### Debye temperature and shear modulus across a set of crystals with the half-Heusler structure that contain silicon

For this exercise we calculated the Debye temperature and shear modulus of 17 crystals with the half-Heusler structure that contain silicon with MACE-MPA-0, using MACE, and collected the results in the table.

| crystal | elastic Debye temperature (K) | shear modulus (GPa) |
|---|---|---|
| NbRuSi | 451.14 | 85.81 |
| HfNiSi | 380.45 | 76.36 |
| HfCoSi | 370.96 | 72.19 |
| NiMoSi | 364.38 | 48.59 |
| PtRhSi | 343.78 | 77.45 |
| LiTbSi | 334.89 | 40.28 |
| CoPtSi | 334.02 | 64.76 |
| PdMoSi | 322.50 | 46.19 |
| PtIrSi | 321.22 | 85.75 |
| LiInSi | 313.57 | 27.15 |
| HfPtSi | 290.35 | 62.92 |
| VPtSi | 280.36 | 41.57 |
| VMoSi | 258.96 | 22.36 |
| TiVSi | 258.76 | 15.82 |
| NbPtSi | 180.63 | 18.99 |
| PtMoSi | 176.10 | 18.51 |
| CoNiSi | 160.99 | 7.67 |

Of the crystals in the table, NbRuSi has the highest Debye temperature, 451.14 K, and CoNiSi has the lowest, 160.99 K. Crystals with a higher shear modulus mostly have a higher Debye temperature as well, although this is a tendency rather than a strict rule. Compare PtIrSi with NiMoSi. Although PtIrSi has the higher shear modulus of the two (85.75 GPa against 48.59 GPa), its Debye temperature of 321.22 K is lower than the 364.38 K of NiMoSi.